**Calculated volume per atom and density of crystals of space group C2/m**

The table lists the volume per atom and density of 9 crystals of space group C2/m. All values were calculated with PET-OMAD-S in UPET 0.3.1.

```json
[
  {"crystal": "GaInSbAs", "volume per atom (Å³)": 22.500, "density (g/cm³)": 7.034},
  {"crystal": "Al4Ni3", "volume per atom (Å³)": 14.136, "density (g/cm³)": 4.766},
  {"crystal": "Na2CO3", "volume per atom (Å³)": 11.535, "density (g/cm³)": 2.543},
  {"crystal": "Nb3WO8", "volume per atom (Å³)": 11.492, "density (g/cm³)": 7.111},
  {"crystal": "Li2TaSbN4", "volume per atom (Å³)": 10.712, "density (g/cm³)": 7.220},
  {"crystal": "Sc3Ga2N5", "volume per atom (Å³)": 10.505, "density (g/cm³)": 5.443},
  {"crystal": "Zr2Ti3N5", "volume per atom (Å³)": 10.325, "density (g/cm³)": 6.370},
  {"crystal": "NbVC2", "volume per atom (Å³)": 9.923, "density (g/cm³)": 7.023},
  {"crystal": "Al5InN6", "volume per atom (Å³)": 9.026, "density (g/cm³)": 5.117}
]
```

The volume per atom is largest for GaInSbAs and smallest for Al5InN6. The values are 22.500 Å³ and 9.026 Å³. Sorting by the density does not sort the volume per atom in any clear way. The density depends only on mass and volume per atom. It is the mean atomic mass divided by the volume per atom. In u and Å³, the factor 1.6605 turns this into g/cm³. Compare GaInSbAs and NbVC2. Their density is close, at 7.034 g/cm³ and 7.023 g/cm³. Their volume per atom is far apart, at 22.500 Å³ and 9.923 Å³.